## Calculated distance to the site's neighbours and change in volume per atom for point defects in crystals that contain tantalum

Calculations with PBE in CP2K 2026.2 were carried out for 11 point defects in crystals that contain tantalum, and the resulting distance to the site's neighbours and change in volume per atom are tabulated below.

| crystal | crystal structure | defect | mean distance to neighbours (Å) | change in volume (%) |
|---|---|---|---|---|
| TaNbSb2 | Imm2 | 5.56% Se | 2.72 | −0.944 |
| TaNb3As2P2 | Cm | 25% S | 2.56 | −0.249 |
| TaTe4 | Cccm | Ti-doped, cell of 30 atoms | 2.90 | 0.185 |
| Ta2AsP | Imm2 | 20% Si, −1% biaxial strain in the (001) plane | 2.57 | 0.233 |
| Ta4NbN5 | Amm2 | 10% O | 2.25 | 0.308 |
| TaNbN2 | Pmm2 | 12.5% C | 2.23 | 0.567 |
| TaNbAsP | Cm | 25% Si | 2.58 | 0.803 |
| Hf3Ta2C5 | Immm | 10% B | 2.30 | 0.990 |
| Ta2Nb2AsP3 | Cm | 25% Hf | 2.61 | 1.340 |
| Ta3Al5 | Pmmm | 5% Sn | 2.95 | 1.405 |
| Ta4NbC5 | R-3m | 25% Hf | 2.29 | 2.079 |

No systematic connection between the change in volume per atom and the distance to the site's neighbours can be made out from the values listed. The change in volume per atom ranges from −0.944 % for TaNbSb2 with 5.56% Se to 2.079 % for Ta4NbC5 with 25% Hf.